**Results for point defects in crystals that contain oxygen: gap between filled and empty levels, maximum shift of a host atom and outward shift of the neighbours**

Below, the gap between filled and empty levels, maximum shift of a host atom and outward shift of the neighbours are listed for 10 point defects in crystals that contain oxygen. These values were obtained from calculations with r2SCAN in VASP 6.6.1.

```
crystal,crystal structure,defect,gap between filled and empty levels (eV),max. shift of a host atom (Å),mean outward shift of neighbours (Å)
Si3SnO8,Immm,"O vacancy (site 2 of 3), cell of 35 atoms",3.6,0.81,-0.177
HfSiSn2O8,Immm,"Sn vacancy, cell of 23 atoms",0.0,0.29,0.172
Mg3ZnO4,Pm-3m,"O vacancy (next to 4 Mg and 2 Zn), cell of 31 atoms",2.6,0.27,-0.040
HfVO4,Pmn2_1,"V-on-Hf antisite, cell of 24 atoms",0.2,0.23,-0.085
Ge3SnO8,P2,"Ge vacancy (site 1 of 3), cell of 23 atoms",0.8,0.19,0.083
ScAl3O6,Cm,"O vacancy (next to 1 Al and 2 Sc), cell of 29 atoms",1.6,0.17,-0.113
MgAl2Ga2CdO8,Imm2,"Mg-on-Al antisite, cell of 28 atoms",0.0,0.17,0.122
Mg5ZnO6,C2/m,"Mg vacancy (site 1 of 3), cell of 23 atoms",0.0,0.14,0.119
ZrO2,P4_2/nmc,"O vacancy, cell of 23 atoms",1.3,0.09,-0.058
ScInO3,R3m,"O vacancy (site 1 of 3), cell of 34 atoms",1.0,0.03,-0.015
```

The gap between filled and empty levels and the outward shift of the neighbours broadly run in opposite directions: the crystals with a larger gap between filled and empty levels mostly have a smaller outward shift of the neighbours. Against this tendency, the O vacancy in Mg3ZnO4 has a larger gap between filled and empty levels than the V-on-Hf antisite in HfVO4 (2.6 eV against 0.2 eV) and still a larger outward shift of the neighbours (-0.040 Å against -0.085 Å).